**Crystals of three elements and their computed volume per atom and minimum direct gap**

The table below lists 11 crystals of three elements together with their volume per atom and minimum direct gap, all of which were calculated with PBEsol in ABINIT 10.8.3.

| crystal | structure | volume per atom (Å³) | minimum direct gap (eV) |
|---|---|---|---|
| CsClO3 | P2_1/m | 22.257 | 5.50 |
| Al3GaO6 | R3 | 8.811 | 4.93 |
| CaBrCl | P2/m | 30.128 | 4.71 |
| Cs2BrF | P4/mmm | 38.946 | 4.32 |
| ZrSi5N8 | F-43m | 9.183 | 3.45 |
| Mg2SnO4 | Imma | 11.621 | 2.68 |
| CsPbCl3 | cubic perovskite | 35.452 | 1.84 |
| K2AuBi | Cmcm | 34.267 | 1.02 |
| K2AuP | Cmcm | 27.212 | 0.82 |
| GaBAs2 | P-4m2 | 17.784 | 0.59 |
| SrZn2As2 | P-3m1 | 21.763 | 0.33 |

Cs2BrF stands out with a volume per atom of 38.946 Å³, the largest in the table, while the volume per atom of Al3GaO6, at 8.811 Å³, is the smallest. Comparing the minimum direct gap with the volume per atom across the table, we find no consistent pattern connecting them. A mean volume per atom of 14.230 Å³ is found for the 3 crystals that contain oxygen, against 26.842 Å³ for all the rest.